For 11 point defects in crystals that contain arsenic I calculated the maximum gap near the Fermi level and distance to the site's neighbours with r2SCAN in VASP. The results are in the table that follows.

| crystal | crystal structure | defect | max. gap near the Fermi level (eV) | mean distance to neighbours (Å) |
|---|---|---|---|---|
| Al3As2P | I-4m2 | S-doped, cell of 30 atoms | 1.813 | 2.450 |
| AlGa3Sb2As2 | Pmm2 | 12.5% Ge | 0.428 | 2.451 |
| Ga2In2AsP3 | R3m | Se-doped, cell of 32 atoms | 0.377 | 2.653 |
| Al2In3As5 | Imm2 | Pb-doped, cell of 30 atoms | 0.348 | 2.775 |
| AlGa4As5 | I-4 | S-doped, cell of 30 atoms | 1.151 | 2.477 |
| AlGa3InAs5 | Imm2 | 10% Si | 0.918 | 2.406 |
| B3SbAs2 | P3m1 | Te-doped, cell of 24 atoms | 0.850 | 2.273 |
| Ga3As2P | Cm | 16.7% Cd | 0.773 | 2.571 |
| Al4BAs5 | R3m | Mg-doped, cell of 30 atoms | 0.426 | 2.534 |
| CdAs2 | I4_122 | 6.25% Se | 0.465 | 2.690 |
| Na3AsSe3 | R3c | Ge-doped, cell of 28 atoms | 0.783 | 2.385 |

Of all entries, S-doped Al3As2P shows the largest maximum gap near the Fermi level (1.813 eV), while Pb-doped Al2In3As5 shows the smallest maximum gap near the Fermi level (0.348 eV). The data show an inverse link between maximum gap near the Fermi level and distance to the site's neighbours, although some crystals may not follow it. An example against the trend: S-doped Al3As2P has a larger maximum gap near the Fermi level than Te-doped B3SbAs2, 1.813 eV compared with 0.850 eV, and still a larger distance to the site's neighbours, 2.450 Å compared with 2.273 Å.